This table gathers calculated formation energy and volume per atom for 14 crystals of space group P6_3/mmc. The calculations were done in GPAW with PBEsol. The mean atomic mass in the table is not a result of the calculations. It follows directly from the formula.

```
crystal  formation energy (eV/atom)  volume per atom (Å³)  mean atomic mass (u)
ScAl3C3                       -0.37                 11.53                    23
Mn3Ge                         -0.08                 11.57                    59
Fe3Ge                         -0.13                 11.61                    60
NiPtGe                        -0.31                 13.23                   109
MnCoSn                         0.01                 14.01                    78
Li2AuP                        -0.60                 15.24                    60
CoGe                           0.25                 15.95                    66
MnAs                           0.13                 18.78                    65
GeO2                          -1.47                 21.46                    35
Tl3Ge                          0.16                 25.89                   171
SrTaTe3                       -0.68                 29.93                   130
Na2SnPb                       -0.13                 30.12                    93
KCuI3                         -0.77                 33.36                    97
CsCuI3                        -0.85                 35.03                   115
```

As a rule of thumb for this table, the mean atomic mass is higher in crystals whose volume per atom is larger. Not every pair fits. GeO2 has a volume per atom of 21.46 Å³ and NiPtGe one of 13.23 Å³, so the volume per atom of GeO2 is larger, but the mean atomic mass of GeO2 is lower: 35 u, compared with 109 u for NiPtGe. The volume per atom spans from 11.53 Å³ for ScAl3C3 to 35.03 Å³ for CsCuI3.